**The mean nearest-neighbour distance and work function of films that contain aluminium, as calculated**

The table lists mean nearest-neighbour distance and work function for 9 films that contain aluminium. I calculated every value with r2SCAN+D3(BJ)-ATM, running the unnamed code.

| crystal | crystal structure | film | mean nearest-neighbour distance (Å) | work function (eV) |
|---|---|---|---|---|
| HfAl(11-20) | WC type | 10.7 Å | 2.85 | 3.27 |
| ThLuAl6(11-20) | P-6m2 | 9.4 Å | 2.79 | 3.77 |
| AlB2(10-11) | P6/mmm | 6.1 Å | 1.88 | 4.56 |
| TiAl2Ag(110) | P4/mmm | 10.2 Å | 2.76 | 4.37 |
| AlCu8(100) | I4/mmm | 7.6 Å | 2.47 | 4.48 |
| Al2Cu(010) | Cmcm | 5.8 Å | 2.60 | 4.52 |
| TiAl2(100) | Cmmm | 9.8 Å | 2.73 | 4.23 |
| MgAl2In3(10-10) | – | 10 Å, Al at the surface | 2.79 | 3.97 |
| Al3Pt2(10-10) | P-3m1 | 14.6 Å | 2.48 | 4.68 |

The largest work function belongs to Al3Pt2(10-10) (4.68 eV), while HfAl(11-20) has the smallest (3.27 eV). Where the mean nearest-neighbour distance is larger, the work function tends to be smaller. TiAl2Ag(110) and TiAl2(100) go the other way. The mean nearest-neighbour distance is 2.76 Å for TiAl2Ag(110) and 2.73 Å for TiAl2(100), so larger for TiAl2Ag(110), but the work function of TiAl2Ag(110) is larger, 4.37 eV against 4.23 eV.